Here are 14 crystals that contain hydrogen, with their mean nearest-neighbour distance and elastic constant C12 as calculated with PET-OMat-S+D3(BJ) using UPET. Unlike the other columns, the mean atomic mass needs no calculation, since the formula alone fixes it.

| crystal | mean nearest-neighbour distance (Å) | C12 (GPa) | mean atomic mass (u) |
|---|---|---|---|
| AlHO2 (Pa-3) | 1.3809 | 104 | 15.00 |
| ScHO2 (Pa-3) | 1.4451 | 111 | 19.49 |
| LuHO2 (Pa-3) | 1.4729 | 126 | 51.99 |
| TlHO2 (Pa-3) | 1.4893 | 101 | 59.35 |
| CaReH9 (P6_3/mmc) | 1.7574 | 19 | 21.40 |
| CaLiH3 (cubic perovskite) | 1.9202 | 8 | 10.01 |
| Li5PH2 (P4/mmm) | 2.0175 | 3 | 8.46 |
| Sr2CaGa3Si3H3 (R3) | 2.0890 | 37 | 42.65 |
| CaH2 (fluorite) | 2.3196 | 24 | 14.03 |
| Na5PH2 (P4/mmm) | 2.4062 | 6 | 18.49 |
| Na3HI2 (P4/mmm) | 2.6313 | 9 | 53.96 |
| K5PH2 (P4/mmm) | 2.7614 | 4 | 28.56 |
| Rb5PH2 (P4/mmm) | 2.9152 | 3 | 57.54 |
| K3HI2 (P4/mmm) | 3.0933 | 11 | 62.02 |

Among the 4 crystals that contain oxygen, the mean elastic constant C12 is 110 GPa. For all the others it is 12 GPa. Where the mean nearest-neighbour distance is larger, the elastic constant C12 is mostly lower. The tendency has exceptions, among them K3HI2 and Li5PH2. Although the mean nearest-neighbour distance of K3HI2 is larger, at 3.0933 Å against 2.0175 Å, its elastic constant C12 is higher: 11 GPa against 3 GPa. Likewise, the mean nearest-neighbour distance of CaH2 is larger than that of CaLiH3, 2.3196 Å compared with 1.9202 Å, and still its elastic constant C12 is higher: 24 GPa for CaH2, 8 GPa for CaLiH3.